**Crystals of space group F-43m that contain palladium: lattice parameter a and minimum optical phonon frequency**

The table lists the lattice parameter a and minimum optical phonon frequency of 12 crystals of space group F-43m that contain palladium, calculated with PET-OMat-S in UPET 0.3.1.

| crystal | a (Å) | min. optical phonon at Γ (cm⁻¹) |
|---|---|---|
| InNiCuPd | 6.1628 | 126.2 |
| LiMgAuPd | 6.3874 | 122.1 |
| MnInNiPd | 6.2494 | 116.7 |
| Cu2PdSn | 6.2497 | 114.2 |
| LiMgHgPd | 6.5296 | 112.3 |
| ZrHfAlPd | 6.6841 | 96.5 |
| AgAu2Pd | 6.5148 | 95.7 |
| LaGdPd4 | 7.8079 | 35.2 |
| InAuPdBi | 7.0615 | -28.7 |
| InAuPdSb | 6.9453 | -30.9 |
| HfPd5 | 7.3400 | -55.0 |
| ScZrPd4 | 7.4864 | -65.2 |

The minimum optical phonon frequency ranges from -65.2 cm⁻¹ for ScZrPd4 to 126.2 cm⁻¹ for InNiCuPd. Crystals with a larger lattice parameter a mostly have a lower minimum optical phonon frequency. One exception: LaGdPd4 has a larger lattice parameter a than InAuPdSb (7.8079 Å against 6.9453 Å), while its minimum optical phonon frequency is higher (35.2 cm⁻¹ against -30.9 cm⁻¹).

Imaginary frequencies are listed as negative values. Any such value means the structure is not stable as given.